### Calculated band gaps of crystals of space group Pm-3m

For 9 crystals of space group Pm-3m, the band gaps were calculated with G0W0@PBE, using ABINIT. The results are given in the table below. The structures entering these calculations were taken from an earlier relaxation with PBEsol. Unlike the other columns, the mean atomic mass is not calculated but taken from the formula.

```
crystal,band gap (eV),mean atomic mass (u)
Sr3SbN,0.328,80
Sr3SbAs,0.639,92
Ca3SbN,0.826,51
Ca3BiN,0.835,69
Ca3SbAs,0.968,63
Ca3PN,1.357,33
Li3BrO,6.380,23
Li3ClO,7.185,14
Li3OF,7.807,11
```

Of all crystals listed, Li3OF has the largest band gap (7.807 eV), while Sr3SbN has the smallest (0.328 eV). In most cases, the crystals with a larger band gap are those with a lower mean atomic mass. One exception concerns Sr3SbAs and Sr3SbN. The band gap is larger for Sr3SbAs (0.639 eV) than for Sr3SbN (0.328 eV), while the mean atomic mass of Sr3SbAs, at 92 u, is higher than that of Sr3SbN, at 80 u. For the 3 crystals that contain oxygen, the band gap averages 7.124 eV. The other crystals average 0.826 eV.